### Data on elastic constant C13 and maximum zone-centre phonon frequency without LO shift for crystals of space group P3m1

The table lists elastic constant C13 and maximum zone-centre phonon frequency without LO shift for 13 crystals of space group P3m1, calculated with PET-OMAD-S in UPET 0.3.1.

```
crystal,C13 (GPa),"max. phonon at Γ, no LO shift (cm⁻¹)"
HfTaWC3,213.10,689.05
ZrW2MoN4,208.88,930.34
HfNbWC3,205.72,675.10
HfVWC3,192.08,695.02
Hf2NbC2N,161.67,644.43
YAl2Ga3N6,89.88,752.25
GePb5C4,51.37,530.77
AlIn4BP6,46.20,668.77
Zn2BeSeS2,43.17,579.44
MgZn3Te2S2,33.79,342.89
Mg6Te2SeS3,30.55,369.68
Ge2SnPb3,27.98,196.73
GaIn5Sb6,24.06,196.43
```

The elastic constant C13 is highest for HfTaWC3 (213.10 GPa) and lowest for GaIn5Sb6 (24.06 GPa). Where the maximum zone-centre phonon frequency without LO shift is higher, the elastic constant C13 is mostly higher as well. The tendency does not hold in every case. Compare YAl2Ga3N6 and HfNbWC3: the former has the higher maximum zone-centre phonon frequency without LO shift (752.25 cm⁻¹ against 675.10 cm⁻¹), but its elastic constant C13 is lower (89.88 GPa against 205.72 GPa). Although HfNbWC3 and AlIn4BP6 are close in maximum zone-centre phonon frequency without LO shift, at 675.10 cm⁻¹ and 668.77 cm⁻¹, they differ clearly in elastic constant C13, at 205.72 GPa and 46.20 GPa.

These results do not indicate whether every crystal listed can be made. Some of them exist only on paper.